7 crystals of space group R3m that contain phosphorus are listed below with their band gap and volume per atom. All values were calculated with PBEsol in SIESTA.

\begin{tabular}{lrr}
\hline
crystal & band gap (eV) & volume per atom (Å³) \\
\hline
In5As3P2 & 0.00 & 27.412 \\
AlSbP2 & 0.00 & 25.527 \\
Ga4InSb3P2 & 0.00 & 26.568 \\
In5As2P3 & 0.22 & 26.858 \\
AlBPN & 0.65 & 11.562 \\
AlIn3P4 & 1.06 & 24.491 \\
Ga5AsP4 & 1.26 & 21.049 \\
\hline
\end{tabular}

Where the volume per atom is larger, the band gap is usually smaller. In5As2P3 has a larger volume per atom than AlSbP2 (26.858 Å³ against 25.527 Å³). Its band gap is nevertheless larger: 0.22 eV against 0.00 eV.

Expect band gaps from PBEsol to be smaller than measured gaps as a rule.